Point defects in crystals that contain cobalt: change in volume per atom and maximum atomic spin moment

The change in volume per atom and maximum atomic spin moment given here for 12 point defects in crystals that contain cobalt were calculated, with PBEsol as the method and the unnamed code as the code.

\begin{tabular}{lrrrr}
\hline
crystal & crystal structure & defect & change in volume (\%) & max. spin moment of an atom (μB) \\
\hline
Sc5Co4Ni & P4/mmm & Zn-doped, cell of 40 atoms & 1.19 & 0.531 \\
Co2NiMo2 & I4/mmm & Zn-doped, cell of 25 atoms & 0.78 & 1.044 \\
Co2CuAg & P-6m2 & 25\% Au & 7.38 & 1.770 \\
MnAlCo2 & Heusler & Ir-doped, cell of 32 atoms & 1.48 & 2.634 \\
TaCo2 & cubic Laves & Mo-doped, cell of 24 atoms & -0.61 & 0.312 \\
LiCo2 & P6\_3/mmc & Pd-doped, cell of 36 atoms & 1.45 & 1.642 \\
Li4Co3OF8 & Cm & Mn-doped, cell of 48 atoms & 0.42 & 3.171 \\
MnCo3O4 & Cmmm & N-doped, cell of 24 atoms & -4.94 & 3.424 \\
Co & hcp & 6.25\% Zn & 1.12 & 1.609 \\
Ta4Co6CuRh & Cm & 16.7\% Fe & 0.46 & 1.499 \\
Fe2CoNi2 & I4/mmm & Al-doped, cell of 25 atoms & 0.83 & 2.435 \\
Fe2CoNi5 & Pmmm & Cr-doped, cell of 32 atoms & 0.03 & 2.814 \\
\hline
\end{tabular}

The largest change in volume per atom belongs to Co2CuAg with 25% Au, at 7.38 %. The smallest belongs to N-doped MnCo3O4, at -4.94 %. We see no clear connection between the change in volume per atom and the maximum atomic spin moment among these crystals.